All entries are calculated values: the maximum atomic spin moment and degree of spin polarisation near the Fermi level of 16 crystals that contain rhodium, computed with LDA using FLEUR. The crystal structures used here had previously been relaxed with PBEsol.

```
crystal      structure  max. spin moment of an atom (μB)  degree of spin polarisation (%)
Al3CoNiRh         P4mm                             0.228                             4.27
Ni2Rh        CdI2 type                             0.581                            25.46
CrRh3       Cu3Au type                             1.372                            40.90
Mn2CoRhGe2       P-6m2                             2.472                             7.66
CuRh           WC type                             0.224                             9.49
CeIn3Cd2Rh       P-4m2                             0.585                            53.93
Co2Rh        CdI2 type                             1.607                             9.89
CoRhMo6           Pm-3                             0.710                            11.04
GdRh3B           Pm-3m                             6.909                             0.05
NiRh              R-3m                             0.134                             5.44
MnNiRhSn         F-43m                             3.439                            31.14
EuRh2As2        I4/mmm                             6.641                            19.93
FeCoPdRh          Pmmm                             2.776                             9.98
PrIn5Rh         P4/mmm                             2.043                            78.72
Fe4Co3Rh        P4/mmm                             2.722                            60.89
MnRh2Si        Heusler                             3.419                            10.18
```

PrIn5Rh and GdRh3B mark the two ends of the degree of spin polarisation near the Fermi level range, at 78.72 % and 0.05 % respectively. A comparison of the maximum atomic spin moment and degree of spin polarisation near the Fermi level columns reveals no consistent trend. For FeCoPdRh and Fe4Co3Rh, the maximum atomic spin moment is almost the same (2.776 μB versus 2.722 μB), whereas the degree of spin polarisation near the Fermi level differs clearly (9.98 % versus 60.89 %).